For each of 11 crystals that contain nickel, the following table gives the density, formation energy, density of states near the Fermi level and volume per atom as calculated with PBEsol in VASP 6.6.1.

```
crystal       structure  density (g/cm³)  formation energy (eV/atom)  DOS within 0.2 eV of the Fermi level (states/eV per atom)  volume per atom (Å³)
Mn6NiPtN2        P4/mmm           10.037                       −0.26                                                        1.2                 10.12
ScNiO3             P4mm            4.813                       −1.92                                                        0.3                 10.46
CoNi          CsCl type            9.284                        0.17                                                        1.8                 10.52
Ni3Si2            P-6m2            6.592                       −0.53                                                        0.4                 11.70
MnFe2Ni2Pd           Cm            9.105                        0.01                                                        0.8                 11.87
Al3NiPtMo          Amm2            8.687                       −0.56                                                        0.7                 13.72
NiPt3        Cu3Au type           19.137                       −0.06                                                        1.6                 13.97
Ni3AuSn2         P6/mmm           10.322                       −0.15                                                        0.6                 16.37
NiSi        zinc blende            4.383                        0.25                                                        0.5                 16.44
Cd3Ni3Te4            Pm            7.676                       −0.13                                                        0.5                 22.15
BaNiSe3        P6_3/mmc            6.272                       −0.90                                                        0.8                 22.92
```

At the upper end of the range of density lies NiPt3 with 19.137 g/cm³, and at the lower end NiSi with 4.383 g/cm³. There is a general tendency for the density to be higher where the density of states near the Fermi level is higher. One deviation concerns MnFe2Ni2Pd and Ni3AuSn2, where the density of states near the Fermi level is higher for MnFe2Ni2Pd (0.8 states/eV per atom, compared with 0.6 states/eV per atom for Ni3AuSn2) but the density of MnFe2Ni2Pd (9.105 g/cm³) is lower than that of Ni3AuSn2 (10.322 g/cm³). A further counterexample is given by BaNiSe3 relative to Cd3Ni3Te4. Here the higher density of states near the Fermi level belongs to BaNiSe3 (0.8 states/eV per atom vs. 0.5 states/eV per atom), and yet BaNiSe3 has a lower density, 6.272 g/cm³ as opposed to 7.676 g/cm³. The 3 crystals that contain platinum have a mean density of 12.620 g/cm³, compared with 7.306 g/cm³ for the rest.